Calculated surface energy, ionisation energy, electron affinity and minimum direct gap for films with (001) faces

Below are calculated values of the surface energy, ionisation energy, electron affinity and minimum direct gap for 12 films with (001) faces. The method throughout was r2SCAN, run in GPAW.

```
crystal,crystal structure,film,surface energy (J/m²),ionisation energy (eV),electron affinity (eV),minimum direct gap (eV)
YN(001),rock salt,14.6 Å,1.1,3.3,2.74,0.592
SiGeO4(001),P2_1,7.0 Å,1.8,8.4,4.80,3.590
NaBF4(001),Cmcm,10.4 Å,0.2,9.7,0.89,9.134
SiO2(001),rutile,6.7 Å,3.0,7.2,3.84,3.348
RbCl(001),rock salt,6.7 Å,0.1,6.3,0.79,5.499
GaAs(001),Pa-3,6.9 Å,0.3,5.5,3.92,1.963
PbF2(001),Pnma,11.5 Å,0.2,6.6,1.75,5.093
Cs2Se(001),Pnma,10.7 Å,0.2,2.8,0.76,2.101
BaMoS4(001),I4_1/a,12.2 Å,0.2,6.0,4.61,1.440
SrS(001),rock salt,17.9 Å,0.5,4.8,1.82,2.945
BaBr2(001),Pnma,9.9 Å,0.2,6.9,1.63,5.297
NaCl(001),rock salt,5.6 Å,0.2,7.1,1.20,5.931
```

On the whole, crystals with a higher surface energy also have a larger electron affinity. The tendency is not without exceptions. SrS(001) goes against this: its surface energy is higher than that of BaMoS4(001) (0.5 J/m² against 0.2 J/m²), yet its electron affinity is smaller (1.82 eV against 4.61 eV). For electron affinity, the extremes are SiGeO4(001) at 4.80 eV and Cs2Se(001) at 0.76 eV, the former being the largest and the latter the smallest in the set.